Maximum zone-centre phonon frequency without LO shift, formation energy and shear modulus of selected crystals that contain sulfur

The maximum zone-centre phonon frequency without LO shift, formation energy and shear modulus of 10 crystals that contain sulfur were calculated with MACE-MPA-0+D3(BJ), using MACE 0.3.16, and are collected in the table.

| crystal | structure | max. phonon at Γ, no LO shift (cm⁻¹) | formation energy (eV/atom) | shear modulus (GPa) |
|---|---|---|---|---|
| Zn3Be2Se2S3 | R3m | 550 | -0.8067 | 34.7 |
| WMoTe2S2 | P-6m2 | 404 | -0.5310 | 30.7 |
| ZrHf2S6 | C2/m | 333 | -1.6800 | 25.3 |
| ZrPtS4 | P-3m1 | 331 | -1.0220 | 24.9 |
| Sn4SeS7 | P3m1 | 314 | -0.5331 | 24.8 |
| ZrHfSeS3 | P3m1 | 323 | -1.5971 | 24.1 |
| ZrSnSe2S2 | Pm | 305 | -0.9472 | 22.1 |
| Mg2CdSeS2 | Cmc2_1 | 337 | -1.1686 | 15.1 |
| Zn3Hg3Te5S | P3m1 | 258 | -0.2262 | 12.8 |
| Sb2SeSI2 | Pmn2_1 | 289 | -0.5328 | 10.6 |

There is a general tendency for the shear modulus to increase with the maximum zone-centre phonon frequency without LO shift. Mg2CdSeS2 and Sn4SeS7 go against this: Mg2CdSeS2 has the higher maximum zone-centre phonon frequency without LO shift (337 cm⁻¹ against 314 cm⁻¹), yet its shear modulus is lower (15.1 GPa against 24.8 GPa). At 34.7 GPa, the shear modulus of Zn3Be2Se2S3 is the highest in the table. That of Sb2SeSI2, 10.6 GPa, is the lowest. ZrPtS4 (331 cm⁻¹) and Mg2CdSeS2 (337 cm⁻¹) are close in maximum zone-centre phonon frequency without LO shift. Their shear moduli, 24.9 GPa and 15.1 GPa, are not.